### The densities of states near the Fermi level of crystals of three elements

We calculated the densities of states near the Fermi level for 10 crystals of three elements with r2SCAN in VASP 6.6.1. The results are given in the table. We took the crystal structures as previously relaxed with PBEsol. The column for mean atomic mass did not come from the calculations. It was worked out from the formula.

| crystal | DOS within 0.2 eV of the Fermi level (states/eV per atom) | mean atomic mass (u) |
|---|---|---|
| Hf6Ga2Fe (P-62m) | 1.0 | 140.69 |
| TiNbN2 (P3m1) | 0.7 | 42.20 |
| Fe3GeN (Cmcm) | 0.6 | 50.83 |
| Fe4CoPd (Pm) | 0.6 | 64.79 |
| NaFeAs (P4/nmm) | 0.5 | 51.25 |
| Zr2Nb3N5 (I4/mmm) | 0.4 | 53.12 |
| TiNiSi4 (R-3m) | 0.3 | 36.48 |
| CuAuTe (Cmcm) | 0.2 | 129.37 |
| CdCuO2 (P4/mmm) | 0.2 | 51.99 |
| MgAl2Ge2 (P-3m1) | 0.1 | 44.71 |

In this set, the density of states near the Fermi level ranged from 0.1 states/eV per atom for MgAl2Ge2 to 1.0 states/eV per atom for Hf6Ga2Fe. In this table, the mean atomic mass and the density of states near the Fermi level showed no clear relation to each other. The 4 crystals that contain iron had a mean density of states near the Fermi level of 0.7 states/eV per atom, against 0.3 states/eV per atom for the rest.